Calculated maximum atomic spin moment and formation energy for crystals of space group Cmm2

Each of the 12 crystals of space group Cmm2 in this table has its maximum atomic spin moment and formation energy given, calculated with PBE in VASP 6.6.1.

```
crystal	max. spin moment of an atom (μB)	formation energy (eV/atom)
Fe8Co5Pd3	2.87	0.013
Co2Os4Mo9	0.00	0.021
Cr9PtOs5	1.01	0.106
VIr2RuO8	0.71	-1.246
Rb4MoSe2S2	1.42	-0.845
HfTaNbVO8	2.23	-2.816
MnFe2Co8Ni	2.88	0.040
NbIr2RuO8	0.43	-1.330
Mn3Co4Ge6	3.62	-0.142
LuCr2Co2B	0.08	-0.169
ZrFe3Mo3Ge6	2.22	-0.197
ZrTi2VO8	0.93	-2.916
```

In this table the maximum atomic spin moment and the formation energy show no clear relation. The maximum atomic spin moment ranges from 0.00 μB for Co2Os4Mo9 up to 3.62 μB for Mn3Co4Ge6. Of the crystals here, 3 contain iron. The maximum atomic spin moment averages 2.66 μB among them and 1.16 μB among the rest. HfTaNbVO8 and ZrFe3Mo3Ge6 have nearly the same maximum atomic spin moment, 2.23 μB and 2.22 μB, but clearly different formation energies: -2.816 eV/atom against -0.197 eV/atom. Calculations of this kind do not show whether all of these crystals can be made, and some of them exist only on paper.